Calculations with PBE in GPAW supplied the density, formation energy and effective electron mass shown below for 7 crystals that contain bismuth.

```
crystal	structure	density (g/cm³)	formation energy (eV/atom)	electron mass (mₑ)
YPb2BiO6	Fm-3m	8.5	-1.5432	0.3
NaBiSe2	P3m1	4.7	-0.6117	0.6
ScAlBi2O6	P4/mmm	8.0	-1.9732	0.2
K3BiS4	Cmc2_1	3.0	-0.7816	1.0
AlBiSe3	R3c	6.1	-0.5101	1.0
Sc2BiSbTe4Se2	Pm	5.6	-0.7467	0.4
KBiO2	R-3m	6.5	-1.2708	0.4
```

There is a general tendency for the effective electron mass to be larger in crystals with a higher formation energy. The tendency does not hold for NaBiSe2 and K3BiS4. With a formation energy of -0.6117 eV/atom, NaBiSe2 exceeds K3BiS4 (-0.7816 eV/atom), while its effective electron mass of 0.6 mₑ is smaller than the 1.0 mₑ of K3BiS4. Splitting the table gives a mean effective electron mass of 0.3 mₑ for the 3 crystals that contain oxygen and of 0.8 mₑ for all others.